### Crystals of space group Pm-3m that contain oxygen, with computed lattice parameter a and band gap

The table below lists the lattice parameter a and band gap of 12 crystals of space group Pm-3m that contain oxygen, as calculated with r2SCAN+rVV10 in VASP 6.6.1. The column of mean atomic masses was derived from the formulas, not from the calculations.

```
crystal   a (Å)  mean atomic mass (u)  band gap (eV)
Na8SO3   5.7501                  22.0          2.466
Na8S3O   6.2340                  24.7          2.675
TiO      4.0555                  31.9          0.000
Ca3GeO   4.7027                  41.8          0.216
NbO      4.2096                  54.5          0.000
Hf3GeO8  4.9713                  61.3          0.000
Hf3NbO8  5.0121                  63.0          0.000
Hf3SnO8  5.0384                  65.2          1.147
SbO      4.6095                  68.9          0.000
Y3InO    4.7560                  79.5          0.000
Rb3AuO   5.4640                  93.9          0.194
La3InO   5.0638                 109.5          0.000
```

On the whole, a larger band gap is accompanied by a larger lattice parameter a, though some exceptions occur. An exception to this is found in Ca3GeO and La3InO. The band gap of Ca3GeO is larger (0.216 eV against 0.000 eV), yet its lattice parameter a is smaller, at 4.7027 Å compared with 5.0638 Å.